## Results for crystals that contain silicon: volume per atom and density

The table below gives the volume per atom and density of 9 crystals that contain silicon. All values were calculated with PBE in the unnamed code. Keep in mind that PBE tends to give slightly larger volumes than measured. The densities are therefore slightly too low.

```
crystal,structure,volume per atom (Å³),density (g/cm³)
Nb2SiO3,P-6m2,20.70,3.501
MnSi,rock salt,14.22,4.849
BaSi12,P-31m,20.14,3.008
NiSi,R-3m,11.55,6.238
SrSi4,Cmmm,21.84,3.040
Si2Ge3,P6/mmm,17.95,5.071
MnSiO,P4/nmm,13.71,3.998
Si5Cl,P4/mmm,21.59,2.254
MoSi2,P1,14.46,5.823
```

No crystal in the table exceeds the volume per atom of SrSi4, which is 21.84 Å³, and none falls below that of NiSi, which is 11.55 Å³. Crystals with a higher density mostly have a smaller volume per atom.

Compare Si2Ge3 with MnSiO. The density of Si2Ge3 is higher (5.071 g/cm³ against 3.998 g/cm³), while its volume per atom is larger (17.95 Å³ against 13.71 Å³), contrary to the tendency. Si2Ge3 has the larger volume per atom and still the higher density. The heavier atoms explain this fully: 54.81 u on average for Si2Ge3, against 33.01 u for MnSiO. With density given by mean atomic mass over volume per atom, the mass difference wins.